For 6 crystals with the wurtzite structure that contain nitrogen I calculated the Debye temperature, shear modulus and lattice parameter c with PET-OMat-S, using UPET, and collected the results in the table below. Unlike the other columns, the mean atomic mass is simply worked out from the formula.

| crystal | mean atomic mass (u) | elastic Debye temperature (K) | shear modulus (GPa) | c (Å) |
|---|---|---|---|---|
| BN | 12 | 1875.0 | 376.2 | 4.2218 |
| AlN | 20 | 930.0 | 123.1 | 5.0119 |
| GaN | 42 | 645.2 | 117.2 | 5.2408 |
| WN | 99 | 379.2 | 91.9 | 6.4108 |
| InN | 64 | 381.0 | 55.6 | 5.7938 |
| TaN | 97 | 131.8 | 10.3 | 6.0617 |

There is a general tendency for the shear modulus to be higher when the Debye temperature is higher, but it is a tendency, not a strict rule. InN and WN go against the trend. The Debye temperature is higher for InN (381.0 K versus 379.2 K), but the shear modulus of InN (55.6 GPa) is lower than that of WN (91.9 GPa). The Debye temperature drops step by step along BN 1875.0 K, AlN 930.0 K, GaN 645.2 K, InN 381.0 K, where only one element changes down a single group.